Crystals that contain magnesium compared by volume per atom and density

Here are 9 crystals that contain magnesium with their volume per atom and density. The values come from PET-MAD-S 1.6 calculations run in UPET 0.3.1. The mean atomic mass isn't a calculated result. It follows directly from the formula.

```
crystal           structure  mean atomic mass (u)  volume per atom (Å³)  density (g/cm³)
MgHg2SeS2             I-4m2                 94.76                 26.05              6.0
CaMgTe2                P3m1                 79.90                 38.84              3.4
MgRh6P4               P-6m2                 69.61                 13.74              8.4
MgIn                   Amm2                 69.56                 22.84              5.1
Mg3SbAs                Pmm2                 53.92                 26.33              3.4
Mg10AlIn3                Cm                 43.89                 22.44              3.2
Mg10Al3Cd                Cm                 31.17                 21.36              2.4
Mg3ZnO4               Pm-3m                 25.29                  9.39              4.5
RbMgH3     cubic perovskite                 22.56                 13.65              2.7
```

The highest density here belongs to MgRh6P4, at 8.4 g/cm³. The lowest density belongs to Mg10Al3Cd, at 2.4 g/cm³. Crystals with a higher mean atomic mass mostly have a higher density as well, though not in every case.

CaMgTe2 and MgIn go against it. The mean atomic mass of CaMgTe2 is higher than that of MgIn (79.90 u and 69.56 u), but the density of CaMgTe2 is lower: 3.4 g/cm³ compared with 5.1 g/cm³. Why is CaMgTe2 less dense when its atoms are heavier? They take up more room, 38.84 Å³ per atom versus 22.84 Å³ for MgIn, and with density being mean atomic mass divided by volume per atom, that's the whole story. The same thing happens with Mg10AlIn3 and Mg3ZnO4. The mean atomic mass of Mg10AlIn3 is higher than that of Mg3ZnO4 (43.89 u vs. 25.29 u), yet its density is lower (3.2 g/cm³ vs. 4.5 g/cm³). More room per atom is what makes Mg10AlIn3 less dense than Mg3ZnO4: 22.44 Å³ versus 9.39 Å³. That outweighs the heavier atoms of Mg10AlIn3, since density is just mean atomic mass over volume per atom.